Each of the 7 crystals of space group P4/mbm that contain gallium in the table has its lattice parameter c, formation energy and density listed, as calculated with PBEsol in GPAW 26.7.0.

```
crystal  c (Å)  formation energy (eV/atom)  density (g/cm³)
Ta3Ga2   3.480                      −0.297            13.85
Hf3Ga2   3.566                      −0.471            11.89
Ga5W2    2.702                       0.013            10.68
Nb3Ga2   3.478                      −0.396             8.45
V2Ga5    2.659                      −0.275             7.12
Zr3Ga2   3.648                      −0.582             7.08
Li2Ga5   2.803                      −0.181             5.24
```

- The highest formation energy in the table belongs to Ga5W2, at 0.013 eV/atom. At the other end is Zr3Ga2, with −0.582 eV/atom.
- The lattice parameter c and the formation energy tend to move in opposite directions: a larger lattice parameter c usually comes with a lower formation energy.
- The tendency does not hold for Ta3Ga2 and Nb3Ga2. The lattice parameter c of Ta3Ga2 is larger, at 3.480 Å against 3.478 Å, but its formation energy is higher: −0.297 eV/atom against −0.396 eV/atom.